Crystals that contain silicon: calculated density, formation energy and volume per atom

Using SIESTA 5.4.2 at the LDA level, we have calculated the density, formation energy and volume per atom of 10 crystals that contain silicon. The results are collected in the table below.

```
crystal   structure  density (g/cm³)  formation energy (eV/atom)  volume per atom (Å³)
OsSi          P2_13             13.7                      -0.386                  13.2
Co3IrSi4         Pm              8.5                      -0.685                  11.8
MoSiGe         P4mm              7.8                      -0.381                  13.9
CoSiGe       P4/nmm              6.6                      -0.370                  13.3
V2WMoSi8       Cmm2              6.6                      -0.522                  12.8
Co3PdSi8       Pmmm              5.4                      -0.524                  13.0
Si3Sn         I-42d              4.7                       0.266                  17.9
LiSi4Sn2       Amm2              4.2                       0.188                  20.1
HfSiO4        F-43m              3.3                      -3.268                  22.6
Ca4SiBr4      P-43m              2.8                      -1.542                  33.0
```

The density and the volume per atom broadly move in opposite directions: where the former is higher, the latter is usually smaller. One exception is MoSiGe relative to Co3PdSi8. The density is 7.8 g/cm³ for MoSiGe and 5.4 g/cm³ for Co3PdSi8, but the volume per atom of MoSiGe, 13.9 Å³, is larger than the 13.0 Å³ of Co3PdSi8. Despite occupying more volume per atom, MoSiGe is denser than Co3PdSi8. This is explained by the mean atomic mass, which is 65.6 u for MoSiGe and 42.3 u for Co3PdSi8. A second counter-example is provided by OsSi and V2WMoSi8, where OsSi has the higher density (13.7 g/cm³ and 6.6 g/cm³, respectively) but its volume per atom is larger (13.2 Å³ and 12.8 Å³, respectively). The higher density of OsSi relative to V2WMoSi8, despite its larger volume per atom, arises entirely from its heavier atoms, with a mean atomic mass of 109.2 u against 50.5 u. Of the crystals considered, Ca4SiBr4 has the largest volume per atom, at 33.0 Å³, whereas Co3IrSi4 has the smallest, at 11.8 Å³. LDA is known to underestimate volumes slightly, which results in densities marginally above experimental values.